### Films that contain gallium: band gap and ionisation energy

Let's start with the table. It has 10 films that contain gallium, and the band gap and ionisation energy for each come from calculations with HSE06 in VASP. Before these calculations, the crystal structures had already been relaxed with PBE.

| crystal | crystal structure | film | band gap (eV) | ionisation energy (eV) |
|---|---|---|---|---|
| AlGa2N3(11-20) | P3m1 | 6.4 Å | 3.0 | 6.536 |
| AlGaCu2O4(11-20) | P-3m1 | 7.4 Å | 2.3 | 5.652 |
| Al2GaAs2P(100) | Imm2 | 8.0 Å | 2.0 | 5.852 |
| GaInSb2(11-20) | P3m1 | 4.5 Å | 2.0 | 5.468 |
| Ga2InSbAs2(11-20) | P3m1 | 4.3 Å | 1.9 | 5.462 |
| Ga2SbP(100) | Pmn2_1 | 8.3 Å | 1.9 | 5.489 |
| AlGa2SbAs2(11-20) | P3m1 | 10.4 Å | 1.3 | 5.287 |
| Al2Ga2SbAs3(11-20) | R3m | 10.4 Å | 1.3 | 5.363 |
| Ga3Sb2As(100) | Imm2 | 6.4 Å | 0.8 | 5.118 |
| CaGa2As2(11-20) | R-3m | 8.1 Å | 0.7 | 3.933 |

The ionisation energy spans from 3.933 eV for CaGa2As2(11-20) up to 6.536 eV for AlGa2N3(11-20). A crystal with a higher ionisation energy here usually also has a larger band gap, though it isn't a strict rule. Not every crystal fits, though. Al2GaAs2P(100) has an ionisation energy of 5.852 eV against 5.652 eV for AlGaCu2O4(11-20), but its band gap, at 2.0 eV, is smaller than the 2.3 eV of AlGaCu2O4(11-20).